### Longitudinal speed of sound and elastic constant C33 of crystals of space group P-4m2 that contain selenium

For 7 crystals of space group P-4m2 that contain selenium the calculated longitudinal speed of sound and elastic constant C33 are given below. The calculations used SevenNet-l3i5 and were run in SevenNet 0.13.0.

```
crystal      longitudinal speed of sound (km/s)  C33 (GPa)
Sc3AgAs2Se2                                 3.7       50.0
Zn2SeS                                      4.6       86.1
In3AgAs2Se2                                 3.6       62.2
Zn2TeSe                                     3.9       65.7
Al3AgAs2Se2                                 4.3       74.9
LiInSe2                                     3.4       42.0
Li2VSe2                                     3.7       47.0
```

In most pairs of crystals, the one with the higher elastic constant C33 also has the higher longitudinal speed of sound. For In3AgAs2Se2 and Li2VSe2 the order is different: In3AgAs2Se2 has the higher elastic constant C33 (62.2 GPa versus 47.0 GPa), while its longitudinal speed of sound (3.6 km/s) is lower than that of Li2VSe2 (3.7 km/s). Of all entries, Zn2SeS shows the highest elastic constant C33 (86.1 GPa) and LiInSe2 the lowest (42.0 GPa).